For 9 crystals that contain germanium, we calculate the band gap, elastic constant C12 and shear modulus with PBEsol, running the calculations in Quantum ESPRESSO 7.5, and collect the results in the table below. One column, the mean atomic mass, stands apart: the formula determines it, not the calculations.

| crystal | structure | band gap (eV) | mean atomic mass (u) | C12 (GPa) | shear modulus (GPa) |
|---|---|---|---|---|---|
| ZrGeO4 | I-4m2 | 3.078 | 38 | 101 | 55.01 |
| Ca3GeO | Pm-3m | 0.000 | 42 | 27 | 53.32 |
| Cd2SiGeN4 | P3m1 | 0.000 | 48 | 96 | 55.65 |
| SiGe | R-3m | 0.335 | 50 | 45 | 56.15 |
| GeS | rock salt | 0.000 | 52 | 8 | 54.01 |
| NaGe3 | Cu3Au type | 0.000 | 60 | 46 | 18.52 |
| CsGeCl3 | R3m | 1.192 | 62 | 5 | 10.20 |
| Ca3GeSe4 | Pm-3m | 0.724 | 64 | 18 | 33.70 |
| Ge2SnPb | P-4m2 | 0.000 | 118 | 23 | 23.26 |

ZrGeO4 has the highest elastic constant C12 in the table, 101 GPa, while CsGeCl3 has the lowest, 5 GPa. Where the mean atomic mass is higher, the elastic constant C12 tends to be lower. With a mean atomic mass of 60 u, NaGe3 outranks Ca3GeO at 42 u. Its elastic constant C12, however, comes out higher: 46 GPa for NaGe3 against 27 GPa for Ca3GeO. A further counterexample comes from Ge2SnPb and GeS. Ge2SnPb carries the higher mean atomic mass (118 u against 52 u), and still its elastic constant C12 comes out higher, at 23 GPa compared with 8 GPa for GeS.

Calculations with PBEsol usually underestimate band gaps compared with measurement.